**Table of longitudinal speed of sound and Debye temperature for crystals of space group Cmc2_1**

For 11 crystals of space group Cmc2_1, I calculated the longitudinal speed of sound and Debye temperature with MACE-MPA-0 in MACE 0.3.16, and the results are in the table below. As for the mean atomic mass, that is taken from the formula rather than calculated.

```
crystal    longitudinal speed of sound (km/s)  mean atomic mass (u)  elastic Debye temperature (K)
RbKTe3                                  2.268                 101.5                            115
Sr2YInSe5                               3.514                  86.0                            217
Na2GeS3                                 4.311                  35.8                            250
Ga3P2N                                  5.108                  47.5                            375
Al3As2P                                 6.452                  43.6                            394
ZrHf3Si4                                5.755                  92.4                            436
Ge3N2O3                                 6.608                  36.7                            526
Al3PN2                                  8.839                  23.3                            656
Mg3Ge2O7                                7.884                  27.5                            686
Al2GaN3                                 8.723                  27.6                            752
B3PN2                                  10.504                  15.2                            969
```

On the whole, the longitudinal speed of sound rises with the Debye temperature in this table. Against this, ZrHf3Si4 has a higher Debye temperature than Al3As2P (436 K against 394 K), while its longitudinal speed of sound is lower: 5.755 km/s against 6.452 km/s. Looking at longitudinal speed of sound, B3PN2 comes out highest at 10.504 km/s and RbKTe3 lowest at 2.268 km/s.